The table collects the calculated density of states near the Fermi level, mean nearest-neighbour distance and density of 10 crystals of space group R-3m, obtained with RPBE as implemented in SIESTA. Unlike the other quantities, the mean atomic mass was not calculated but derived from the formula.

```
crystal    DOS within 0.2 eV of the Fermi level (states/eV per atom)  mean nearest-neighbour distance (Å)  density (g/cm³)  mean atomic mass (u)
PtRh                                                            1.87                               2.7748           16.340                149.00
Hf3NbN4                                                         0.35                               2.2613           12.100                 85.55
Hf2Ti2C3N                                                       0.15                               2.2375            9.090                 62.84
Al4AsP3                                                         0.29                               2.5458            3.324                 34.47
NiRu                                                            1.48                               2.6113           10.385                 79.88
Al2PN                                                           0.20                               2.2522            3.339                 24.74
Hf3N2                                                           0.29                               2.2939           13.069                112.70
Si4C                                                            0.09                               2.1140            2.487                 24.87
Ti2SiC                                                          0.51                               2.2855            4.200                 33.96
LiAu4                                                           0.28                               2.8241           14.752                158.96
```

- The largest mean nearest-neighbour distance in the table is found for LiAu4 (2.8241 Å), and the smallest mean nearest-neighbour distance for Si4C (2.1140 Å).
- In most cases, the mean nearest-neighbour distance is larger where the mean atomic mass is higher.
- One deviation is seen for Hf3NbN4 compared with Al4AsP3: the mean atomic mass is higher for Hf3NbN4 (85.55 u) than for Al4AsP3 (34.47 u), whereas the mean nearest-neighbour distance of Hf3NbN4 (2.2613 Å) is smaller than that of Al4AsP3 (2.5458 Å).
- A further exception is given by Hf2Ti2C3N and Ti2SiC: Hf2Ti2C3N has the higher mean atomic mass (62.84 u against 33.96 u), yet its mean nearest-neighbour distance of 2.2375 Å is smaller than that of Ti2SiC (2.2855 Å).